### Computed ionisation energy, band gap and electron affinity of some films with (010) faces that contain phosphorus

Here we compare 9 films with (010) faces that contain phosphorus by their ionisation energy, band gap and electron affinity. The values are not measured but calculated, with PBEsol in VASP. The crystal structures had been relaxed beforehand with another method, PBE.

```
crystal,crystal structure,film,ionisation energy (eV),band gap (eV),electron affinity (eV)
BaPSe3(010),P2_1/c,8.1 Å,4.4,0.146,4.22
In4SbAsP2(010),Cm,10.9 Å,4.9,0.679,4.24
Al5SbAs3P(010),Imm2,8.2 Å,5.0,0.724,4.29
P2Te3(010),Pnma,3.8 Å,5.0,1.182,3.85
Si2P2O(010),Cmc2_1,12.7 Å,5.2,0.982,4.27
AlIn3P4(010),Cm,10.3 Å,5.3,1.089,4.25
MgSiP2(010),Pna2_1,8.1 Å,5.6,1.550,4.06
Al4SbAsP2(010),Cm,4.1 Å,5.7,1.922,3.77
Al2AsP(010),Cm,4.0 Å,5.8,2.039,3.81
```

The ionisation energy ranges from 4.4 eV for BaPSe3(010) to 5.8 eV for Al2AsP(010). On the whole, the band gap is larger where the ionisation energy is higher, though the tendency is not without exceptions. An exception is Si2P2O(010): its ionisation energy is higher than that of P2Te3(010) (5.2 eV against 5.0 eV), yet its band gap is smaller (0.982 eV against 1.182 eV). If we separate the 4 crystals that contain aluminium from the rest, we find a mean ionisation energy of 5.5 eV for them and of 5.0 eV for the others.